### Calculated density and density of states at the Fermi level of crystals of space group P3m1 that contain sulfur

We calculated density and density of states at the Fermi level for 9 crystals of space group P3m1 that contain sulfur with PBE+D3(BJ). The unnamed code was used for all runs. The results are listed below.

\begin{tabular}{lrr}
\hline
crystal & density (g/cm³) & DOS at the Fermi level (states/eV per atom) \\
\hline
TiWSeS3 & 6.12 & 0.3 \\
TiWTe2S2 & 7.21 & 0.5 \\
HfReSe2S2 & 7.91 & 0.6 \\
NbWSe2S2 & 7.19 & 0.5 \\
VWSe2S2 & 6.93 & 0.2 \\
Ta2SeS3 & 7.79 & 0.8 \\
TaMoSe3S & 7.60 & 0.5 \\
ReSnSe2S2 & 6.97 & 0.5 \\
TaWTe2S2 & 8.90 & 0.8 \\
\hline
\end{tabular}

A higher density of states at the Fermi level tends to go with a higher density. This is a tendency, not a strict rule. Compare TiWSeS3 with VWSe2S2. The density of states at the Fermi level is 0.3 states/eV per atom for TiWSeS3 and 0.2 states/eV per atom for VWSe2S2. The density is 6.12 g/cm³ for TiWSeS3 and 6.93 g/cm³ for VWSe2S2, so TiWSeS3 has the lower density despite its higher density of states at the Fermi level. The highest density is found for TaWTe2S2, with 8.90 g/cm³. The lowest is found for TiWSeS3, with 6.12 g/cm³.